This table collects the calculated mean nearest-neighbour distance and surface energy of 9 films that contain indium. All values come from PET-MAD-S 1.6+D3(BJ) calculations carried out in UPET 0.3.1.

```
crystal         crystal structure    film  mean nearest-neighbour distance (Å)  surface energy (J/m²)
In3Sb2P(010)                 Imm2   6.7 Å                               2.6542                    0.6
GaIn2As3(100)                Imm2   6.4 Å                               2.5103                    0.8
InAgS2(010)                Pna2_1  16.3 Å                               2.4627                    0.5
In2S3(0001)                  R-3c   5.8 Å                               2.4478                    0.5
YSc2InN4(100)               I-4m2   4.6 Å                               2.1867                    1.3
ScInPN(11-20)                 R3m   7.5 Å                               2.1638                    0.9
Sc4InN5(100)                 C2/m  13.8 Å                               2.1330                    3.9
InN(110)              zinc blende  10.6 Å                               2.1147                    1.7
Al2GaInN4(010)                 Cm   8.1 Å                               1.8829                    2.1
```

Crystals with a higher surface energy tend to have a smaller mean nearest-neighbour distance. The tendency does not hold for GaIn2As3(100) and In2S3(0001). Here the crystal with the higher surface energy, GaIn2As3(100) (0.8 J/m² against 0.5 J/m²), has the larger mean nearest-neighbour distance (2.5103 Å against 2.4478 Å). Averaged over the 5 crystals that contain nitrogen, the surface energy is 2.0 J/m². For the others the mean is 0.6 J/m².